The table lists the mean nearest-neighbour distance and density of states near the Fermi level of 16 films with (110) faces, calculated with PBEsol in GPAW 26.7.0.

```
crystal          crystal structure                    film  mean nearest-neighbour distance (Å)  DOS within 0.2 eV of the Fermi level (states/eV per atom)
Al2NiRu(110)                P4/mmm                   6.3 Å                                2.494                                                       0.50
LiPb(110)                CsCl type                  12.4 Å                                3.028                                                       0.34
HfAl(110)                     Cmcm                  12.3 Å                                2.721                                                       0.92
LiMgPdSn(110)                F-43m                   6.8 Å                                2.706                                                       0.40
Li2GaAu(110)                 F-43m                   4.4 Å                                2.575                                                       0.28
TaC(110)                         –  8 Å, Ta at the surface                                2.033                                                       0.35
TiMoN(110)                  I4_1md                   5.9 Å                                1.964                                                       0.95
TiNbSi2Ge2(110)               F222                   8.5 Å                                2.541                                                       0.60
LuAuSn(110)           half-Heusler                   9.3 Å                                2.803                                                       0.44
WMo(110)                         –  9 Å, Mo at the surface                                2.650                                                       0.91
TiAu4(110)                    I4/m                   4.6 Å                                2.719                                                       0.84
InAs(110)                rock salt                   8.0 Å                                2.712                                                       0.42
Al3CoNi2(110)               P4/mmm                   8.0 Å                                2.424                                                       0.65
IrO2(110)                     Pa-3                   3.4 Å                                1.882                                                       0.32
Re2W5(110)                    C2/m                  12.9 Å                                2.636                                                       0.87
SiSn3(110)                   I-42d                   8.4 Å                                2.715                                                       0.43
```

No clear relation between the density of states near the Fermi level and the mean nearest-neighbour distance is apparent in the table. The density of states near the Fermi level is highest for TiMoN(110), at 0.95 states/eV per atom, and lowest for Li2GaAu(110), at 0.28 states/eV per atom.